Listed below are the calculated volume per atom and density of states near the Fermi level of 13 crystals of three elements. The calculations were done with PBEsol in SIESTA.

| crystal | structure | volume per atom (Å³) | DOS within 0.2 eV of the Fermi level (states/eV per atom) |
|---|---|---|---|
| CaMoO3 | Cmcm | 11.10 | 0.45 |
| LuAuSi | P-6m2 | 18.60 | 0.21 |
| MnInF4 | P-43m | 18.23 | 0.18 |
| TiMoN | I4_1md | 11.81 | 0.74 |
| B3SbN2 | I-4m2 | 9.86 | 0.20 |
| In2CuSn2 | C2/c | 23.23 | 0.41 |
| LaRu2P2 | I4/mmm | 17.11 | 0.48 |
| ZnNiSn2 | P-3m1 | 18.77 | 0.39 |
| BaMgSi | P4/nmm | 27.58 | 0.11 |
| Ag3Au3Bi2 | Pmm2 | 20.46 | 0.34 |
| Sr2CaN2 | I4/mmm | 21.57 | 0.64 |
| RbCu4Te3 | P4/mmm | 23.19 | 0.32 |
| Hf3VC4 | Pm-3m | 11.48 | 0.32 |

The density of states near the Fermi level is highest for TiMoN (0.74 states/eV per atom) and lowest for BaMgSi (0.11 states/eV per atom). Knowing the volume per atom of a crystal in this set tells one little about its density of states near the Fermi level. The mean density of states near the Fermi level is 0.53 states/eV per atom for the 3 crystals that contain nitrogen and 0.32 states/eV per atom for all other entries.